For each of 11 films with (0001) faces, the table gives the surface energy and mean nearest-neighbour distance as calculated with PET-OMat-S in UPET 0.3.1.

```json
[
  {"crystal": "MgCd3(0001)", "crystal structure": "P6_3/mmc", "film": "5.1 Å", "surface energy (J/m²)": 0.38, "mean nearest-neighbour distance (Å)": 3.087},
  {"crystal": "Ag(0001)", "crystal structure": "hcp", "film": "12.0 Å", "surface energy (J/m²)": 0.69, "mean nearest-neighbour distance (Å)": 2.926},
  {"crystal": "MnZn3(0001)", "crystal structure": "P6_3/mmc", "film": "6.5 Å", "surface energy (J/m²)": 0.95, "mean nearest-neighbour distance (Å)": 2.695},
  {"crystal": "W4Mo(0001)", "crystal structure": "R-3m", "film": "9.1 Å", "surface energy (J/m²)": 3.59, "mean nearest-neighbour distance (Å)": 2.612},
  {"crystal": "W3Mo(0001)", "crystal structure": "R-3m", "film": "5.5 Å", "surface energy (J/m²)": 3.30, "mean nearest-neighbour distance (Å)": 2.548},
  {"crystal": "Ni3Sn(0001)", "crystal structure": "P6_3/mmc", "film": "8.4 Å", "surface energy (J/m²)": 1.40, "mean nearest-neighbour distance (Å)": 2.548},
  {"crystal": "Fe3Re(0001)", "crystal structure": "P6_3/mmc", "film": "8.1 Å", "surface energy (J/m²)": 2.71, "mean nearest-neighbour distance (Å)": 2.458},
  {"crystal": "MnCo2(0001)", "crystal structure": "CdI2 type", "film": "5.9 Å", "surface energy (J/m²)": 2.17, "mean nearest-neighbour distance (Å)": 2.411},
  {"crystal": "Al2S3(0001)", "crystal structure": "R-3c", "film": "5.4 Å", "surface energy (J/m²)": 0.36, "mean nearest-neighbour distance (Å)": 2.249},
  {"crystal": "In2O3(0001)", "crystal structure": "R-3c", "film": "9.8 Å", "surface energy (J/m²)": 1.05, "mean nearest-neighbour distance (Å)": 2.104},
  {"crystal": "Cu3AuO2(0001)", "crystal structure": "R-3m", "film": "8.7 Å", "surface energy (J/m²)": 0.51, "mean nearest-neighbour distance (Å)": 1.903}
]
```

In this table, the mean nearest-neighbour distance and the surface energy show no clear relation.